Calculated formation energy, volume per atom and band gap of crystals that contain silicon

The following table contains 8 crystals that contain silicon. For each, the formation energy, volume per atom and band gap were computed with RPBE in GPAW 26.7.0.

<table>
<tr><th>crystal</th><th>structure</th><th>formation energy (eV/atom)</th><th>volume per atom (Å³)</th><th>band gap (eV)</th></tr>
<tr><td>LaIrSi3</td><td>I4mm</td><td>-0.8134</td><td>18.634</td><td>0.000</td></tr>
<tr><td>MgSiO3</td><td>R3c</td><td>-2.3300</td><td>8.918</td><td>4.667</td></tr>
<tr><td>SrSi2</td><td>CdI2 type</td><td>-0.3233</td><td>24.485</td><td>0.000</td></tr>
<tr><td>Ru4Si3Pb</td><td>R3</td><td>-0.1736</td><td>15.153</td><td>0.000</td></tr>
<tr><td>Si5C</td><td>P3m1</td><td>0.2711</td><td>17.365</td><td>0.000</td></tr>
<tr><td>Ru4Si3C</td><td>R3</td><td>-0.1809</td><td>12.958</td><td>0.000</td></tr>
<tr><td>SiC</td><td>P3m1</td><td>-0.2353</td><td>10.709</td><td>1.763</td></tr>
<tr><td>TaSiC2</td><td>P3m1</td><td>-0.0146</td><td>12.638</td><td>0.000</td></tr>
</table>

A larger volume per atom mostly goes together with a smaller band gap in this table. The largest volume per atom in the table belongs to SrSi2 (24.485 Å³), the smallest to MgSiO3 (8.918 Å³).